The table lists lattice parameter a and density for 6 crystals with the rock-salt structure that contain arsenic. All values were calculated with r2SCAN+rVV10 in VASP.

```
crystal  a (Å)  density (g/cm³)
ScAs     5.466            4.875
TiAs     5.165            5.918
LaAs     6.179            6.020
ZrAs     5.448            6.824
SnAs     5.730            6.835
NbAs     5.264            7.642
```

Knowing the lattice parameter a of a crystal here says little about its density. Similar lattice parameter a does not imply similar density, as shown by ScAs (5.466 Å, 4.875 g/cm³) and ZrAs (5.448 Å, 6.824 g/cm³). The highest density is found for NbAs (7.642 g/cm³), the lowest for ScAs (4.875 g/cm³).